## Comparing films that contain fluorine by electron affinity, ionisation energy and band gap

Below you will find 19 films that contain fluorine. Their electron affinity, ionisation energy and band gap were calculated with HSE06@PBE, and GPAW 26.7.0 was the program used. Before these calculations, the crystal structures had been relaxed with PBE.

| crystal | crystal structure | film | electron affinity (eV) | ionisation energy (eV) | band gap (eV) |
|---|---|---|---|---|---|
| Ca2NF(11-20) | R-3m | 7.1 Å | 1.79 | 3.586 | 1.8 |
| Na3Ag2F5(010) | Immm | 4.9 Å | 3.20 | 6.771 | 3.6 |
| Al4N3F3(100) | C2 | 8.2 Å | 2.21 | 5.905 | 3.7 |
| Na3HF2(100) | C2/m | 5.0 Å | 0.93 | 5.074 | 4.1 |
| Na4H3F(110) | P4/mmm | 9.6 Å | 0.78 | 5.087 | 4.3 |
| Cs2IF(11-20) | R-3m | 9.6 Å | 1.51 | 5.850 | 4.3 |
| K2PtF6(10-10) | P-3m1 | 10.2 Å | 2.75 | 7.428 | 4.7 |
| LaOF(110) | half-Heusler | 6.1 Å | 0.83 | 5.638 | 4.8 |
| SnF2(001) | P4_12_12 | 8.5 Å | 1.76 | 6.595 | 4.8 |
| CsBiF6(11-20) | R-3 | 8.2 Å | 6.31 | 11.501 | 5.2 |
| CaMgF4(010) | Cmmm | 3.6 Å | 2.58 | 8.603 | 6.0 |
| BaClF(100) | P4/nmm | 11.1 Å | 0.98 | 7.165 | 6.2 |
| MgZnF4(100) | Cmmm | 10.1 Å | 4.21 | 10.668 | 6.5 |
| RbF(001) | rock salt | 17.2 Å | 0.67 | 7.443 | 6.8 |
| Li2HfF6(11-20) | P-31m | 10.1 Å | 2.37 | 9.416 | 7.0 |
| BaGeF6(11-20) | R-3m | 11.2 Å | 2.99 | 10.869 | 7.9 |
| SrF2(111) | fluorite | 13.5 Å | 1.14 | 9.475 | 8.3 |
| CaF2(010) | Pnma | 5.5 Å | 1.45 | 10.335 | 8.9 |
| LiHF2(11-20) | R-3m | 6.1 Å | 1.11 | 10.768 | 9.7 |

Next, compare ionisation energy and band gap. In this table, a higher ionisation energy usually goes along with a larger band gap. Not every pair follows it. Compare CsBiF6(11-20) and Li2HfF6(11-20): the ionisation energy of CsBiF6(11-20) is 11.501 eV, that of Li2HfF6(11-20) is 9.416 eV, but for the band gap we find 5.2 eV for CsBiF6(11-20) and 7.0 eV for Li2HfF6(11-20), so the band gap of CsBiF6(11-20) is smaller. Look at MgZnF4(100) next to LiHF2(11-20). Both have about the same ionisation energy (10.668 eV against 10.768 eV), but the band gap is 6.5 eV for MgZnF4(100) and 9.7 eV for LiHF2(11-20).